### Computed elastic constant C13, density and transverse speed of sound for crystals of space group P-4m2

The table lists the elastic constant C13, density and transverse speed of sound of 9 crystals of space group P-4m2, calculated with MACE-MPA-0 in MACE. The mean atomic mass column followed directly from each formula and was not calculated.

```
crystal	C13 (GPa)	density (g/cm³)	transverse speed of sound (km/s)	mean atomic mass (u)
TiCo3Ru3Mo	184.04	9.85	3.214	77.98
TiAlN2	142.11	3.79	4.463	25.72
Al3BP2N2	100.38	2.88	4.937	22.71
Al2AsP	74.27	3.02	3.677	39.96
In2PN	64.64	5.57	2.176	68.66
Ga2AsP	55.82	4.59	3.013	61.34
In2AsP	50.90	4.96	2.218	83.88
In2Au2SnSb	47.98	9.26	0.961	144.01
Cs2Sr2Br3Cl3	6.47	3.23	1.674	78.71
```

Crystals with a higher mean atomic mass mostly had a lower transverse speed of sound. TiCo3Ru3Mo (mean atomic mass 77.98 u, transverse speed of sound 3.214 km/s) and In2PN (mean atomic mass 68.66 u, transverse speed of sound 2.176 km/s) did not fit: the crystal with the higher mean atomic mass had the higher transverse speed of sound.

Down one group of the periodic table, the transverse speed of sound fell steadily: Al2AsP 3.677 km/s, Ga2AsP 3.013 km/s, In2AsP 2.218 km/s. The transverse speed of sound was highest for Al3BP2N2, with 4.937 km/s, and lowest for In2Au2SnSb, with 0.961 km/s. For the 3 entries that contain aluminium, the mean transverse speed of sound came to 4.359 km/s. For the others it came to 2.209 km/s.